Listed below are the lattice parameter a and band gap of 7 crystals of space group R-3m that contain hydrogen, as calculated with PBE in the unnamed code. Unlike the other columns, the mean atomic mass was not calculated but taken from the formula.

| crystal | mean atomic mass (u) | a (Å) | band gap (eV) |
|---|---|---|---|
| AgHF2 | 37 | 3.85 | 1.7 |
| BaHfH6 | 40 | 3.60 | 0.0 |
| SrHfH6 | 34 | 3.55 | 0.0 |
| NaHF2 | 15 | 3.53 | 6.8 |
| CaHfH6 | 28 | 3.46 | 0.0 |
| Li2HCl | 13 | 3.37 | 4.0 |
| LiHF2 | 11 | 3.05 | 8.1 |

A larger lattice parameter a usually goes with a higher mean atomic mass in this table, with some exceptions. Against this tendency, AgHF2 has a larger lattice parameter a than BaHfH6 (3.85 Å against 3.60 Å) but a lower mean atomic mass (37 u against 40 u). Of all entries, AgHF2 has the largest lattice parameter a (3.85 Å) and LiHF2 the smallest (3.05 Å).